For 6 crystals of space group I4/m that contain nickel, the table gives the density, formation energy and lattice parameter a as calculated with SevenNet-l3i5. The calculations were run in SevenNet 0.13.0. The mean atomic mass is taken from the formula of each crystal and does not come from the calculations.

| crystal | density (g/cm³) | mean atomic mass (u) | formation energy (eV/atom) | a (Å) |
|---|---|---|---|---|
| Ni4W | 11.9 | 83.72 | -0.14 | 5.71 |
| Ni4Mo | 9.4 | 66.14 | -0.12 | 5.73 |
| CrNi4 | 8.7 | 57.35 | -0.08 | 5.57 |
| Co2NiPt12 | 18.7 | 167.83 | -0.07 | 6.18 |
| CoNi2Pt12 | 18.8 | 167.82 | -0.05 | 6.16 |
| CoNi4 | 9.0 | 58.74 | 0.00 | 5.56 |

Across most of the table, the crystals with a larger lattice parameter a are also the ones with a higher mean atomic mass. This does not hold for Ni4Mo and Ni4W. Although Ni4Mo has the larger lattice parameter a of the two (5.73 Å against 5.71 Å), its mean atomic mass is lower, at 66.14 u against 83.72 u.